For 8 crystals of three elements I calculated the Young's modulus and bulk modulus with MACE-MPA-0+D3(BJ), using MACE, and collected the results below. Mean atomic mass is listed for reference. It follows from the formula.

```
crystal    structure  Young's modulus (GPa)  mean atomic mass (u)  bulk modulus (GPa)
Bi2Sb4Te9         Cm                     46                136.89                  38
Al2CdTe4      spinel                     45                 96.68                  53
Ti2GeO6           C2                     35                 29.37                  14
Bi2SeS2         P2/m                     46                112.21                  38
ZnPb3O4         P4mm                     43                 93.87                  36
Y4As2O3        P-6m2                     58                 61.50                 103
NbAlC2        P6_3mc                    118                 35.98                 136
Cs3AgO      P6_3/mmc                     22                104.52                  12
```

On the whole, Young's modulus goes up with bulk modulus: where the bulk modulus is higher, the Young's modulus tends to be higher too. This does not hold for Al2CdTe4 and Bi2Sb4Te9, though: the bulk modulus of Al2CdTe4 is higher (53 GPa compared with 38 GPa), yet its Young's modulus is lower than that of Bi2Sb4Te9 (45 GPa compared with 46 GPa).